Transverse speed of sound, electronic permittivity, elastic constant C33 and bulk modulus of crystals of three elements

This table holds transverse speed of sound, electronic permittivity, elastic constant C33 and bulk modulus for 10 crystals of three elements, each obtained from PBEsol calculations run in VASP.

\begin{tabular}{lrrrr}
\hline
crystal & transverse speed of sound (km/s) & electronic relative permittivity & C33 (GPa) & bulk modulus (GPa) \\
\hline
AlAgS2 (P3m1) & 2.764 & 8.03 & 196.82 & 88.0 \\
B2PN (I-42d) & 8.320 & 7.86 & 462.39 & 243.3 \\
InPS4 (I-4) & 1.993 & 5.94 & 32.82 & 21.0 \\
HfZnO3 (R3c) & 3.056 & 4.76 & 258.85 & 189.0 \\
LuYO3 (P-3m1) & 2.528 & 4.44 & 193.50 & 160.5 \\
Mg2SeS (P-4m2) & 2.457 & 4.44 & 63.88 & 53.0 \\
Mg3SeO6 (R-3) & 4.546 & 3.48 & 231.82 & 141.1 \\
YPO4 (I4\_1/amd) & 3.860 & 3.35 & 364.15 & 146.8 \\
LiAlO2 (P4\_12\_12) & 4.366 & 2.78 & 173.01 & 97.3 \\
SrCdF4 (P4/nmm) & 2.315 & 2.56 & 155.30 & 89.8 \\
\hline
\end{tabular}

The electronic permittivity and the elastic constant C33 do not follow each other in any clear way here. Of all entries, AlAgS2 reaches the highest electronic permittivity (8.03), while SrCdF4 has the lowest (2.56). 5 entries contain oxygen. Their electronic permittivity averages 3.76, compared with 5.77 for the others.